### Crystals of two elements: mean nearest-neighbour distances

The following table gives mean nearest-neighbour distances for 13 crystals of two elements, as calculated by the unnamed code at the PBE level. Unlike the other columns, mean atomic mass does not come from the calculations but from the formula.

```
crystal,structure,mean atomic mass (u),mean nearest-neighbour distance (Å)
MnSe,R-3m,67,2.70
Ge3Sn5,Cm,101,2.67
Zn3Sb2,P4_2/nmc,88,2.66
Ni3Pt,Cu3Au type,93,2.58
WAs2,C2/m,111,2.57
AlIr,P3m1,110,2.56
NiCu11,P-6m2,63,2.55
Ge3Sn,P-6m2,84,2.54
NbC,NiAs type,52,2.24
FeS2,Pa-3,40,2.22
CoO,R-3m,37,2.11
FeF3,R-3c,28,1.96
Co2O3,R-3c,33,1.90
```

In most cases, the larger the mean nearest-neighbour distance, the higher the mean atomic mass. One exception: mean nearest-neighbour distance is 2.70 Å for MnSe and 2.56 Å for AlIr, while mean atomic mass is 67 u for MnSe and 110 u for AlIr, so the mean atomic mass of MnSe is lower despite its larger mean nearest-neighbour distance.